Crystals that contain lead: formation energy, density and volume per atom

Listed here are 8 crystals that contain lead with their formation energy, density and volume per atom, calculated with MS1 in VASP 6.6.1. Mean atomic masses are taken from the formulas, not from the calculations.

| crystal | structure | formation energy (eV/atom) | mean atomic mass (u) | density (g/cm³) | volume per atom (Å³) |
|---|---|---|---|---|---|
| SiPbP2 | I-42d | 0.02 | 74 | 5.428 | 22.73 |
| PbO2 | rutile | -0.83 | 80 | 9.133 | 14.50 |
| ZrPb2O4 | I4/mmm | -2.02 | 81 | 8.532 | 15.84 |
| Cd2SnPbP4 | I-4 | 0.01 | 84 | 5.278 | 26.53 |
| GePbP2 | I-42d | 0.15 | 85 | 5.900 | 24.05 |
| SiPbAs2 | I-42d | 0.08 | 96 | 6.348 | 25.19 |
| GePbAs2 | I-42d | 0.12 | 107 | 6.793 | 26.26 |
| CoPb | P6/mmm | 0.31 | 133 | 12.277 | 18.00 |

The mean atomic mass tends to be higher in crystals whose formation energy is higher. An exception is SiPbP2. Its formation energy is higher than that of ZrPb2O4 (0.02 eV/atom against -2.02 eV/atom), but its mean atomic mass is lower: 74 u against 81 u. At 0.31 eV/atom, the formation energy of CoPb is the highest in the set. The formation energy of ZrPb2O4 is the lowest, at -2.02 eV/atom.